For 11 crystals of space group Cmc2_1, the shear modulus, bulk modulus, maximum zone-centre phonon frequency without LO shift and density were calculated with SevenNet-l3i5, using SevenNet 0.13.0. The values are collected below.

```
crystal,shear modulus (GPa),bulk modulus (GPa),"max. phonon at Γ, no LO shift (cm⁻¹)",density (g/cm³)
InB2N3,77.95,234.24,999.8,5.860
LuTaO4,53.43,114.30,921.2,8.673
YTaO4,63.50,105.38,884.1,6.774
LaTaN2F2,32.52,74.87,771.8,7.094
B2SbN3,33.01,70.18,996.9,5.182
Si5Sn,26.94,61.81,467.3,2.968
Zn3Te2Se,19.66,48.21,193.6,5.327
Li4ZrS3O,16.53,39.85,651.4,2.374
Li4SnS3O,17.99,38.35,519.4,2.691
BaCa2As2,17.30,34.41,221.8,3.846
Si2P2O,27.32,28.83,764.9,2.442
```

On the whole, the bulk modulus rises with the density: where the density is higher, the bulk modulus tends to be higher too. LaTaN2F2 and InB2N3 go the other way. Although the density of LaTaN2F2 is higher (7.094 g/cm³ versus 5.860 g/cm³), its bulk modulus of 74.87 GPa is lower than the 234.24 GPa found for InB2N3. The same holds for BaCa2As2 against Li4ZrS3O. With 3.846 g/cm³, the density of BaCa2As2 is higher than that of Li4ZrS3O (2.374 g/cm³), and still the bulk modulus of BaCa2As2, 34.41 GPa, is lower than that of Li4ZrS3O, 39.85 GPa. The highest density in the set belongs to LuTaO4 at 8.673 g/cm³, the lowest to Li4ZrS3O at 2.374 g/cm³.